We use the unnamed code to calculate, with PBE, the maximum gap near the Fermi level, substitution energy and distance to the site's neighbours of 13 point defects in crystals that contain zirconium. The table collects the results.

```
crystal,crystal structure,defect,max. gap near the Fermi level (eV),substitution energy (eV),mean distance to neighbours (Å)
ZrHfSi2O8,I-4,"F-doped, cell of 24 atoms",4.1,2.093,1.724
Sr2ZrHfO6,I4/m,"H-doped, cell of 30 atoms",3.9,5.954,2.163
Ba2ZrSnO6,Fm-3m,"Cl-doped, cell of 40 atoms",3.0,4.970,2.423
Ba2ZrTiO6,Amm2,"Ga-doped, cell of 40 atoms",3.0,5.978,1.954
Ba2SrZr2SnO9,Cmmm,"N-doped, cell of 30 atoms",2.7,5.194,2.130
ZrTi2Pb3O9,Cmm2,"Ta-doped, cell of 30 atoms",2.5,1.256,1.862
Li2ZrTeO6,R3,"Hg-doped, cell of 40 atoms",2.3,5.256,2.182
Zr2HfTiO8,Pm,"Si-doped, cell of 48 atoms",2.2,1.449,2.035
Zr3HfO8,Pmm2,"V-doped, cell of 48 atoms",2.1,3.709,1.854
Zr3Hf2S10,–,"Se-doped, sheet, cell of 30 atoms",1.1,0.342,2.701
SrZrAg2Te4,Cmm2,"Ca-doped, cell of 32 atoms",0.8,-2.228,3.145
ZrHf2Se4S2,–,"Sc-doped, sheet, cell of 27 atoms",0.6,0.208,2.688
ZrSeF2,P4/mmm,"Ti-doped, cell of 32 atoms",0.4,1.276,2.014
```

On the whole, the crystals with the larger maximum gap near the Fermi level also have the higher substitution energy. The tendency fails for F-doped ZrHfSi2O8 against Hg-doped Li2ZrTeO6: the maximum gap near the Fermi level of F-doped ZrHfSi2O8 is larger (4.1 eV versus 2.3 eV), and still its substitution energy is lower (2.093 eV versus 5.256 eV).

Of all entries, F-doped ZrHfSi2O8 shows the largest maximum gap near the Fermi level (4.1 eV), while Ti-doped ZrSeF2 shows the smallest maximum gap near the Fermi level (0.4 eV). The 9 crystals that contain oxygen have a mean maximum gap near the Fermi level of 2.9 eV, while the others average 0.7 eV. All defects here carry no charge. We compute their energies for atoms exchanged with the pure elements.